# Table of change in volume per atom and distance to the site's neighbours, point defects in crystals that contain oxygen

Below are change in volume per atom and distance to the site's neighbours of 7 point defects in crystals that contain oxygen. The values come from LDA calculations run in SIESTA 5.4.2.

```
crystal	crystal structure	defect	change in volume (%)	mean distance to neighbours (Å)
TiSnO4	Cmmm	V-doped, cell of 24 atoms	-0.7	1.930
ZrTaPb2O6	P4/mmm	8.33% N	0.4	1.934
TiIrO4	Cmmm	12.5% N	0.9	1.949
ScAlGa2O6	R3	8.33% N	1.3	2.013
TiO2	rutile	12.5% In, +1.2% biaxial strain in the (001) plane	2.1	2.126
PbGeO3	cubic perovskite	25% Ga	1.0	2.638
Ga2InCuO4	P-6m2	6.25% As	9.0	2.675
```

Of all entries, Ga2InCuO4 with 6.25% As shows the largest change in volume per atom (9.0 %) and V-doped TiSnO4 the smallest (−0.7 %). In most pairs of crystals, the one with the larger change in volume per atom also has the larger distance to the site's neighbours. Compare ScAlGa2O6 with 8.33% N and PbGeO3 with 25% Ga: change in volume per atom is 1.3 % and 1.0 %, distance to the site's neighbours is 2.013 Å and 2.638 Å. So ScAlGa2O6 with 8.33% N has the larger change in volume per atom but the smaller distance to the site's neighbours.